## Calculated effective hole mass, formation energy and band gap for crystals that contain sodium

Calculated data: effective hole mass, formation energy and band gap of 12 crystals that contain sodium. Method: PBE. Program: VASP.

| crystal | structure | hole mass (mₑ) | formation energy (eV/atom) | band gap (eV) |
|---|---|---|---|---|
| NaBiTe2 | P3m1 | 0.358 | −0.41 | 1.02 |
| NaCa2LaTi4O12 | P-42m | 1.797 | −3.10 | 1.88 |
| Ba2NaTa3O10 | P4/mmm | 1.642 | −2.83 | 2.13 |
| NaAu3S2 | C2/m | 1.874 | −0.25 | 1.10 |
| NaAgPdH4 | P4_2/mmc | 1.314 | −0.02 | 1.08 |
| Na2SnCl6 | P4/mnc | 2.595 | −1.34 | 2.67 |
| Na2GaCoO4 | P-3m1 | 7.045 | −1.55 | 1.01 |
| Rb3Na2Br5 | I4/mmm | 1.739 | −1.70 | 3.80 |
| NaS2N | Imm2 | 2.612 | 0.03 | 0.48 |
| Na3LiBr4 | Pm-3m | 1.014 | −1.62 | 4.19 |
| NaLiS2 | P-6m2 | 1.561 | −0.85 | 1.17 |
| Na3ScBr4F2 | I4/mmm | 2.786 | −2.14 | 3.43 |

Band gap ranges from 0.48 eV for NaS2N to 4.19 eV for Na3LiBr4. Formation energy and band gap tend to move in opposite directions. Where the formation energy is higher, the band gap is mostly smaller. Compare Na3LiBr4 with NaCa2LaTi4O12. Na3LiBr4 has the higher formation energy (−1.62 eV/atom against −3.10 eV/atom), but its band gap is larger (4.19 eV against 1.88 eV).